### Computed maximum shift of a host atom and outward shift of the neighbours of germanium vacancies

This table holds calculated maximum shift of a host atom and outward shift of the neighbours for 9 germanium vacancies. The calculations used r2SCAN and were run in VASP 6.6.1.

| crystal | crystal structure | defect | max. shift of a host atom (Å) | mean outward shift of neighbours (Å) |
|---|---|---|---|---|
| Ge2SiN4 | I-42d | Ge vacancy, cell of 27 atoms | 0.107 | 0.06 |
| Si2GeC | R3m | Ge vacancy, cell of 27 atoms | 0.498 | −0.37 |
| Si3Ge4Sn3 | Cm | Ge vacancy (next to 3 Ge and 1 Si), cell of 29 atoms | 2.269 | −0.60 |
| SiGe | C2/m | Ge vacancy (site 2 of 3), cell of 35 atoms | 0.321 | −0.22 |
| Ti2GeC | P6_3/mmc | Ge vacancy, cell of 31 atoms | 0.066 | −0.01 |
| Si3GeSnC3 | Cm | Ge vacancy, cell of 31 atoms | 0.318 | −0.18 |
| SiGe2 | P3m1 | Ge vacancy (site 2 of 8), cell of 35 atoms | 0.295 | −0.24 |
| Ge2PbC3 | P3m1 | Ge vacancy (site 1 of 2), cell of 23 atoms | 0.271 | 0.26 |
| Ge | Pm-3m | Ge vacancy, cell of 31 atoms | 0.096 | 0.10 |

At the top of the maximum shift of a host atom range is the Ge vacancy in Si3Ge4Sn3 with 2.269 Å, and at the bottom is the Ge vacancy in Ti2GeC with 0.066 Å. Crystals with a larger outward shift of the neighbours mostly have a smaller maximum shift of a host atom. The tendency does not hold for the Ge vacancy in Ge2PbC3 and the Ge vacancy in Ti2GeC. With 0.26 Å against −0.01 Å, the Ge vacancy in Ge2PbC3 has the larger outward shift of the neighbours, but its maximum shift of a host atom, 0.271 Å, is larger than that of the Ge vacancy in Ti2GeC, 0.066 Å.